### Films with (101) faces compared by work function, density of states near the Fermi level and net spin moment per atom

Here 6 films with (101) faces are set side by side by their work function, density of states near the Fermi level and net spin moment per atom. Every value was computed with LDA using SIESTA. Before these calculations, the crystal structures had been relaxed with a different method, PBE.

<table>
<tr><th>crystal</th><th>crystal structure</th><th>film</th><th>work function (eV)</th><th>DOS within 0.2 eV of the Fermi level (states/eV per atom)</th><th>net moment per atom (μB)</th></tr>
<tr><td>BaCo2As2(101)</td><td>I4/mmm</td><td>11.4 Å</td><td>3.94</td><td>0.85</td><td>0.0</td></tr>
<tr><td>SrFe2As2(101)</td><td>I4/mmm</td><td>7.5 Å</td><td>4.00</td><td>0.91</td><td>0.6</td></tr>
<tr><td>Ni2Pd(101)</td><td>I4/mmm</td><td>10.3 Å</td><td>4.75</td><td>1.92</td><td>0.6</td></tr>
<tr><td>Co2B(101)</td><td>I4/mcm</td><td>8.1 Å</td><td>4.76</td><td>1.28</td><td>0.6</td></tr>
<tr><td>Co2Pt3Rh(101)</td><td>P4/mmm</td><td>10.6 Å</td><td>5.03</td><td>1.56</td><td>0.8</td></tr>
<tr><td>FeNi(101)</td><td>P4/mmm</td><td>10.3 Å</td><td>5.03</td><td>0.92</td><td>1.7</td></tr>
</table>

Broadly speaking, a larger work function goes hand in hand with a larger net spin moment per atom in this table.